# Calculated values of density and longitudinal speed of sound for crystals of space group Cmm2

We calculated the density and longitudinal speed of sound of 13 crystals of space group Cmm2 with SevenNet-0, using SevenNet 0.13.0, and collect the results in the table below. The column for the mean atomic mass contains values derived from the chemical formulae, not from the calculations.

```
crystal      density (g/cm³)  mean atomic mass (u)  longitudinal speed of sound (km/s)
TiIr2RuO8              8.376                    55                               6.220
HfTi2Pb3O9             8.345                    69                               3.875
Hf2TaVO8               8.136                    60                               5.580
TaVRu2O8               6.978                    47                               6.439
ZrGeSn2O8              6.084                    44                               7.038
SiGeSn2O8              6.054                    39                               7.416
HfTi2NbO8              5.888                    41                               7.214
ZrTi2TaO8              5.834                    41                               7.202
ZnCd3Te2Se2            5.411                   102                               3.245
CuSn2O3                5.398                    58                               2.811
Ga3InSb2As2            5.263                    90                               3.549
Be3CdTe2S2             4.497                    57                               4.329
Si5GeSn2               3.914                    56                               4.985
```

Among the crystals considered, SiGeSn2O8 has the highest longitudinal speed of sound (7.416 km/s), whereas CuSn2O3 has the lowest longitudinal speed of sound (2.811 km/s). In general, the longitudinal speed of sound decreases as the mean atomic mass increases, so that a higher mean atomic mass mostly goes with a lower longitudinal speed of sound.

This trend is not without exceptions. HfTi2Pb3O9 has a higher mean atomic mass than CuSn2O3 (69 u against 58 u), yet its longitudinal speed of sound is higher (3.875 km/s against 2.811 km/s). The mean longitudinal speed of sound is 5.977 km/s among the 9 crystals that contain oxygen and 4.027 km/s among the remaining ones.